Table of electron affinity, ionisation energy and minimum direct gap for films with (11-20) faces

Using CP2K 2026.2 and PBE, we obtained the electron affinity, ionisation energy and minimum direct gap of 18 films with (11-20) faces, listed in the table that follows. The geometries used throughout were relaxed beforehand with PBEsol, a different method from the one used for the properties.

| crystal | crystal structure | film | electron affinity (eV) | ionisation energy (eV) | minimum direct gap (eV) |
|---|---|---|---|---|---|
| ScAl2P3(11-20) | P-6m2 | 3.6 Å | 4.7 | 5.2 | 0.627 |
| InGaZnO4(11-20) | R3m | 8.3 Å | 4.7 | 6.1 | 1.556 |
| GaAlP2(11-20) | R3m | 9.6 Å | 4.6 | 5.6 | 1.472 |
| ZnSiN2(11-20) | R3m | 6.1 Å | 4.2 | 5.7 | 1.591 |
| Al2Ga3P4N(11-20) | R3m | 7.5 Å | 4.1 | 5.6 | 1.522 |
| Al2InAs3(11-20) | P3m1 | 8.2 Å | 4.1 | 5.2 | 1.427 |
| In3SbAsP(11-20) | P3m1 | 8.7 Å | 3.9 | 4.9 | 0.923 |
| Al3InN4(11-20) | P3m1 | 8.0 Å | 3.9 | 5.4 | 1.490 |
| Al2GaInP4(11-20) | R3m | 3.9 Å | 3.9 | 6.0 | 2.204 |
| B3BiSbAs(11-20) | P3m1 | 3.7 Å | 3.8 | 4.8 | 1.315 |
| In3Sb2As(11-20) | P3m1 | 4.5 Å | 3.7 | 4.9 | 1.466 |
| InAlSb2(11-20) | R3m | 4.5 Å | 3.7 | 4.9 | 1.407 |
| ZnCdAsI(11-20) | R3m | 6.6 Å | 3.6 | 5.3 | 1.680 |
| Zn2TeS(11-20) | R3m | 8.1 Å | 3.5 | 5.4 | 1.913 |
| CsRbTiF6(11-20) | P3m1 | 12.1 Å | 3.2 | 7.7 | 4.516 |
| ScInN2(11-20) | P3m1 | 7.1 Å | 3.2 | 4.6 | 1.519 |
| BaSrHgAs2(11-20) | P3m1 | 4.6 Å | 3.1 | 3.9 | 0.753 |
| BN(11-20) | wurtzite | 7.6 Å | 2.6 | 6.6 | 4.254 |

As a rule, though not a strict one, the minimum direct gap increases along with the ionisation energy. Compare ScAl2P3(11-20) and ScInN2(11-20). ScAl2P3(11-20) has the higher ionisation energy, 5.2 eV against 4.6 eV, yet the minimum direct gap of ScAl2P3(11-20), at 0.627 eV, is smaller than the 1.519 eV of ScInN2(11-20). CsRbTiF6(11-20) has the largest minimum direct gap in the table, at 4.516 eV, and ScAl2P3(11-20) has the smallest minimum direct gap, at 0.627 eV.